The following table summarises calculated mean nearest-neighbour distance and surface energy for 15 films with (100) faces, obtained with PET-OMat-S in UPET.

| crystal | crystal structure | film | mean nearest-neighbour distance (Å) | surface energy (J/m²) |
|---|---|---|---|---|
| LuMnCoSi2(100) | I-4m2 | 5.8 Å | 2.41 | 1.990 |
| TiNbO4(100) | I-4m2 | 3.9 Å | 1.90 | 0.521 |
| VPt3(100) | I4/mmm | 5.8 Å | 2.70 | 2.245 |
| TaAl3(100) | I4/mmm | 5.8 Å | 2.72 | 1.967 |
| Hf2GaSi(100) | Pmn2_1 | 5.6 Å | 2.60 | 1.869 |
| Ga5As2P3(100) | C2 | 17.5 Å | 2.42 | 0.983 |
| FeMoSi2(100) | P2_1 | 13.9 Å | 2.35 | 2.587 |
| VO2(100) | rutile | 9.2 Å | 1.87 | 1.024 |
| TiMnSi2(100) | Pmn2_1 | 3.8 Å | 2.43 | 1.705 |
| AlIn2Sb2As(100) | Imm2 | 4.4 Å | 2.59 | 0.349 |
| Mg2SiSnN4(100) | I-4 | 11.8 Å | 1.88 | 2.652 |
| IrO2(100) | rutile | 4.5 Å | 1.97 | 1.814 |
| Co3Ag(100) | Pmmn | 4.1 Å | 2.41 | 1.453 |
| SnPb3Te2Se2(100) | C2/m | 7.2 Å | 2.98 | 0.325 |
| GaRu2P(100) | P2_1 | 14.1 Å | 2.35 | 1.851 |

Comparing the mean nearest-neighbour distance with the surface energy across the table reveals no clear trend.